**The minimum direct gaps of crystals that contain magnesium**

What follows is a table of 14 crystals that contain magnesium together with their minimum direct gaps. The values are not measured but calculated, using LAK as implemented in VASP 6.6.1. Before these calculations were made, the structures had been relaxed with a different method, PBE. The column of mean atomic masses is derived from the formulae and does not depend on the calculations.

| crystal | structure | minimum direct gap (eV) | mean atomic mass (u) |
|---|---|---|---|
| Mg3ZnS4 | Pm-3m | 1.21 | 33.32 |
| Mg2HfSiO6 | R3 | 5.70 | 35.12 |
| MgTiO3 | I4/mcm | 2.86 | 24.03 |
| Mg4HfGeO8 | P3m1 | 4.14 | 34.02 |
| MgI2O6 | P2_1 | 4.00 | 41.57 |
| MgPbO2 | P4/nmm | 2.33 | 65.88 |
| Mg2SiSnN4 | Pc | 2.99 | 31.43 |
| MgTe2 | Pa-3 | 1.58 | 93.17 |
| MgO | P6_3mc | 4.29 | 20.15 |
| MgCd4TeS4 | I-4m2 | 1.33 | 72.98 |
| MgPb4Se4S | I4mm | 1.29 | 120.10 |
| MgSiO3 | C2/m | 5.74 | 20.08 |
| MgMoPb2O6 | C2/m | 2.28 | 63.06 |
| MgSiO3 | Ibam | 5.03 | 20.08 |

The minimum direct gap broadly moves against the mean atomic mass, so that crystals whose mean atomic mass is higher tend to have a minimum direct gap that is smaller. Compare MgPbO2 and Mg3ZnS4. Although the mean atomic mass of MgPbO2 is higher (65.88 u against 33.32 u), its minimum direct gap (2.33 eV) is larger than the 1.21 eV of Mg3ZnS4. The minimum direct gaps range from 1.21 eV for Mg3ZnS4 up to 5.74 eV for MgSiO3 (C2/m). Among the 3 crystals that contain sulfur, the minimum direct gap is 1.28 eV on average, while the remaining crystals give a mean of 3.72 eV. A calculation of this kind cannot decide whether a crystal can be made, and some of the crystals here exist only on paper.